Table of lattice parameter c, mean nearest-neighbour distance and band gap: crystals with the wurtzite structure

The following table holds 8 crystals with the wurtzite structure together with their lattice parameter c, mean nearest-neighbour distance and band gap, all calculated by me with PBE+D3(BJ) in Quantum ESPRESSO 7.5. The band gaps here come from PBE+D3(BJ), which usually gives smaller values than measurement.

<table>
<tr><th>crystal</th><th>c (Å)</th><th>mean nearest-neighbour distance (Å)</th><th>band gap (eV)</th></tr>
<tr><td>AlN</td><td>4.979</td><td>1.8890</td><td>4.2</td></tr>
<tr><td>MgO</td><td>5.030</td><td>1.9743</td><td>3.5</td></tr>
<tr><td>InN</td><td>5.755</td><td>2.1703</td><td>0.0</td></tr>
<tr><td>ZnS</td><td>6.231</td><td>2.3263</td><td>2.2</td></tr>
<tr><td>CdS</td><td>6.758</td><td>2.5373</td><td>1.2</td></tr>
<tr><td>GaSb</td><td>7.128</td><td>2.6513</td><td>0.0</td></tr>
<tr><td>AlSb</td><td>7.141</td><td>2.6592</td><td>1.0</td></tr>
<tr><td>InSb</td><td>7.608</td><td>2.8339</td><td>0.0</td></tr>
</table>

The lattice parameter c ranges from 4.979 Å for AlN up to 7.608 Å for InSb. I find that the order by mean nearest-neighbour distance and the order by lattice parameter c agree for every crystal in the table. I find no steady trend in the lattice parameter c as one element is replaced by the next heavier one in its group: AlSb 7.141 Å, GaSb 7.128 Å, InSb 7.608 Å. Averaged over the 3 crystals that contain antimony, the lattice parameter c is 7.292 Å. The remaining crystals average 5.751 Å.